## Summary of Fermi velocity and density of states near the Fermi level for crystals of two elements

The following table contains calculated values of the Fermi velocity and density of states near the Fermi level for 11 crystals of two elements. The calculations were performed in GPAW 26.7.0 with r2SCAN+D3(BJ). All crystal structures had been relaxed with PBE before the present calculations were made. The mean atomic mass is not a calculated result. It follows directly from the chemical formula.

| crystal | mean atomic mass (u) | mean Fermi velocity (×10⁵ m/s) | DOS within 0.2 eV of the Fermi level (states/eV per atom) |
|---|---|---|---|
| GaN (WC type) | 41.87 | 5.1 | 0.21 |
| LaGa2 (P6/mmm) | 92.79 | 5.3 | 0.45 |
| InBi (P4/nmm) | 161.90 | 6.9 | 0.26 |
| AlSb (Cmcm) | 74.37 | 7.8 | 0.36 |
| AlSb (rock salt) | 74.37 | 8.7 | 0.55 |
| Be2B (antifluorite) | 9.61 | 10.2 | 0.24 |
| HgPb (R-3m) | 203.89 | 10.4 | 0.44 |
| Al2Au (antifluorite) | 83.64 | 11.3 | 0.29 |
| InHg (R-3m) | 157.70 | 12.3 | 0.42 |
| ZnAg (CsCl type) | 86.62 | 14.6 | 0.24 |
| Al2Sn (Immm) | 57.56 | 14.8 | 0.42 |

The Fermi velocity ranges from 5.1 ×10⁵ m/s for GaN to 14.8 ×10⁵ m/s for Al2Sn. The values of Fermi velocity do not follow those of density of states near the Fermi level in any recognizable pattern here.